Calculated with PET-OMat-S in UPET, the formation energy, maximum zone-centre phonon frequency without LO shift, Debye temperature and density of 10 crystals of space group P4/mmm that contain silver are listed here.

| crystal | formation energy (eV/atom) | max. phonon at Γ, no LO shift (cm⁻¹) | elastic Debye temperature (K) | density (g/cm³) |
|---|---|---|---|---|
| Al3Co2Ag | −0.421 | 352.5 | 444 | 6.4 |
| Al3Cu2Ag | −0.119 | 259.0 | 279 | 6.0 |
| TiAl2Ag | −0.304 | 315.2 | 424 | 5.4 |
| Sc5NiAg4 | −0.322 | 241.8 | 273 | 6.1 |
| Co2AgIr | 0.368 | 221.5 | 325 | 12.7 |
| La2ZnAg | −0.306 | 112.2 | 194 | 6.9 |
| TiGa2Ag | −0.281 | 241.5 | 335 | 7.5 |
| Al2CuAg | −0.056 | 301.7 | 246 | 6.2 |
| TiAl5AgMo | −0.236 | 314.5 | 472 | 5.1 |
| NiAg3 | 0.134 | 204.5 | 220 | 10.0 |

Debye temperature and maximum zone-centre phonon frequency without LO shift tend to rise together in this table. The tendency fails for Co2AgIr and Al2CuAg: Debye temperature 325 K against 246 K, maximum zone-centre phonon frequency without LO shift 221.5 cm⁻¹ against 301.7 cm⁻¹. The crystal with the higher Debye temperature, Co2AgIr, has the lower maximum zone-centre phonon frequency without LO shift. Maximum zone-centre phonon frequency without LO shift values of 241.5 cm⁻¹ for TiGa2Ag and 259.0 cm⁻¹ for Al3Cu2Ag give another exception: the maximum zone-centre phonon frequency without LO shift of TiGa2Ag is lower, although its Debye temperature is higher (335 K against 279 K). The 3 crystals that contain titanium have a mean Debye temperature of 410 K, the others one of 283 K. Debye temperature ranges from 194 K for La2ZnAg to 472 K for TiAl5AgMo.